# Defect formation energy and maximum shift of a host atom for point defects in crystals that contain gallium

Each row is one of 13 point defects in crystals that contain gallium. The columns hold defect formation energy and maximum shift of a host atom. The values come from MACE-MPA-0+D3(BJ) calculations run in MACE 0.3.16.

```
crystal     crystal structure                                                              defect  defect formation energy (eV)  max. shift of a host atom (Å)
GaSe                    P-6m2                   Ga-on-Se antisite (site 1 of 2), cell of 32 atoms                          1.50                            0.0
GaAlP2                   P3m1                           P vacancy (site 6 of 6), cell of 35 atoms                          2.86                            0.4
Ga2In2Te5S                 Cm          S-on-Te antisite (next to 1 Ga and 2 In), cell of 30 atoms                         -0.65                            0.2
Ga4Se3S                  P3m1                                   Cu interstitial, cell of 33 atoms                          0.92                            0.2
Sc2GaInO6                  R3                                   Ga interstitial, cell of 41 atoms                          3.37                            1.7
Ga2TeSe                     –  Se-on-Ga antisite (next to 1 Ga and 3 Te), sheet, cell of 64 atoms                          1.82                            0.3
GaInAs2                  P3m1                  Ga-on-As antisite (next to 4 In), cell of 32 atoms                          1.19                            0.1
Al2GaInSb4               Pmm2                                    H interstitial, cell of 33 atoms                          0.89                            0.5
GaIn3Se4                 P3m1                   Ga-on-Se antisite (site 2 of 4), cell of 32 atoms                          2.48                            0.3
Ga7InSe8                 P3m1                                    H interstitial, cell of 49 atoms                          0.76                            0.2
Al2GaAs3                I-4m2                                   Ga interstitial, cell of 31 atoms                          1.88                            0.2
GaInO3                    R-3                                   In interstitial, cell of 41 atoms                          4.38                            0.4
Y2GaInN4                 R-3m                                    Y interstitial, cell of 33 atoms                          0.34                            4.6
```

No clear trend links maximum shift of a host atom and defect formation energy in these data.

The defects carry no charge. Atoms added or removed are taken from or given to the pure elements.